## Calculated mean nearest-neighbour distance, bulk modulus and Poisson's ratio of crystals that contain indium

Calculations with MACE-MPA-0 in MACE 0.3.16 provide the mean nearest-neighbour distance, bulk modulus and Poisson's ratio of the 7 crystals that contain indium shown in the table below.

```
crystal            mean nearest-neighbour distance (Å)  bulk modulus (GPa)  Poisson's ratio
Sc2GaInO6 (P-6m2)                                 2.06               162.3           0.3285
AlInCO (P6_3mc)                                   2.01               161.7           0.3200
ScInSi2O7 (C2/m)                                  1.73               150.8           0.3103
In2Ni3Cu (P-6m2)                                  2.53                95.5           0.3046
NaInO (P4/mmm)                                    2.26                61.4           0.2441
KInS2 (I4/mcm)                                    2.74                23.6           0.2546
Li3In (Fm-3m)                                     2.90                23.4           0.2242
```

The table shows a broad tendency for the Poisson's ratio to follow the bulk modulus: where the bulk modulus is higher, the Poisson's ratio is usually higher too. NaInO departs from this tendency. Its bulk modulus is higher than that of KInS2 (61.4 GPa against 23.6 GPa), yet its Poisson's ratio is lower (0.2441 against 0.2546).

Sc2GaInO6 stands at the upper end of the range, with a Poisson's ratio of 0.3285, and Li3In at the lower end, with 0.2242. The mean Poisson's ratio is 0.3007 among the 4 crystals that contain oxygen and 0.2611 among those that do not.